# Crystals that contain aluminium: calculated effective hole mass and density

Below we give the effective hole mass and density for 8 crystals that contain aluminium, as calculated with rVV10 in the unnamed plane-wave code.

```
crystal      structure  hole mass (mₑ)  density (g/cm³)
AlGaS2Br2         Pmm2             0.6            3.832
AlB3N4            C2/m             1.6            2.571
RbKAl2Cl8         Cmmm             3.1            2.428
ZnAlGaSiAs4        I-4             0.1            4.374
Al3B4N7             Cm             1.4            2.356
AlGaBN3          P-3m1             0.5            2.974
RbKAl2Br8         Cmmm             2.5            3.471
ZnAl2SiAs4       I-42m             0.2            4.005
```

The effective hole mass and the density run in opposite directions: where the effective hole mass is larger, the density is usually lower. The trend does not hold for RbKAl2Br8 and Al3B4N7. Although the effective hole mass of RbKAl2Br8 is larger (2.5 mₑ against 1.4 mₑ), its density is higher (3.471 g/cm³ against 2.356 g/cm³). With 4.374 g/cm³, ZnAlGaSiAs4 reaches the highest density of the set. Al3B4N7 marks the other end with 2.356 g/cm³.